Listed below are 15 crystals with the rock-salt structure together with their minimum direct gaps, as obtained from calculations with PBEsol in PySCF. The crystal structures had been relaxed with r2SCAN beforehand. No calculation is involved in the mean atomic mass, which is fixed by the chemical formula.

```
crystal  mean atomic mass (u)  minimum direct gap (eV)
LiCl                       21                      6.2
KF                         29                      6.2
KCl                        37                      5.0
CsCl                       84                      4.8
RbCl                       60                      4.7
NaH                        12                      4.6
MgO                        20                      4.6
CsBr                      106                      4.3
RbBr                       83                      4.1
CaO                        28                      3.9
CsI                       130                      3.7
RbI                       106                      3.6
AgCl                       72                      2.8
PbTe                      167                      0.7
PbSe                      143                      0.3
```

- The minimum direct gap varies non-monotonically in the series KCl 5.0 eV, RbCl 4.7 eV, CsCl 4.8 eV, where only one element changes, moving down a group.
- Crystals with a higher mean atomic mass tend to have a smaller minimum direct gap, although the relation is not strict.
- Against this tendency, CsCl has a higher mean atomic mass than CaO (84 u and 28 u) but a larger minimum direct gap (4.8 eV and 3.9 eV).
- KF and NaH also depart from the tendency. The mean atomic mass of KF is higher (29 u compared with 12 u), but its minimum direct gap is larger, at 6.2 eV against 4.6 eV for NaH.